Computed minimum direct gaps for crystals of space group P2/m

Using GPAW 26.7.0 at the GLLB-SC level, the minimum direct gaps were worked out for 9 crystals of space group P2/m, as the table shows. The atomic positions and cells came from an earlier relaxation with PBE. No calculation was needed for the mean atomic mass, which followed from each formula.

\begin{tabular}{lrr}
\hline
crystal & mean atomic mass (u) & minimum direct gap (eV) \\
\hline
Si3GeO8 & 23.74 & 5.9 \\
Y4As3F3 & 63.74 & 0.9 \\
Ti3SiO8 & 24.97 & 3.4 \\
SiSn3O8 & 42.68 & 3.2 \\
TaNbO5 & 50.55 & 5.0 \\
ZnCdPb6Se8 & 128.30 & 1.1 \\
ZnGaS2Cl & 46.93 & 2.0 \\
Li6BrF5 & 18.04 & 6.0 \\
SiGe3O8 & 31.16 & 3.8 \\
\hline
\end{tabular}

The minimum direct gap and the mean atomic mass tended to move in opposite directions in this table. The tendency did not hold for TaNbO5 and Ti3SiO8. Although TaNbO5 had the larger minimum direct gap, 5.0 eV against 3.4 eV, its mean atomic mass was higher (50.55 u against 24.97 u).

The largest minimum direct gap belonged to Li6BrF5 (6.0 eV), the smallest to Y4As3F3 (0.9 eV). Among the 5 crystals that contain oxygen, the minimum direct gap averaged 4.3 eV, against 2.5 eV among the rest.